The values below are calculated with SCAN in VASP and cover the net spin moments per atom of 9 crystals that contain oxygen. We use crystal structures that were previously relaxed with r2SCAN. The mean atomic mass follows from the formula alone and is not a result of the calculations.

```
crystal,net moment per atom (μB),mean atomic mass (u)
In2Os2O7 (Fd-3m),0.363,65.6
TaVO4 (Pmmm),0.315,49.3
TiTaO4 (P-42_1m),0.167,48.8
Ti2TaRuO8 (Pmmm),0.092,42.1
MnCuO2 (P-1),0.000,37.6
TiVO3 (cubic perovskite),0.600,29.4
Li3Fe3PdO8 (R-3m),1.000,28.2
NiCO3 (R-3c),0.400,23.7
MnCO3 (R-3c),0.000,23.0
```

Knowing the mean atomic mass of a crystal here says little about its net spin moment per atom.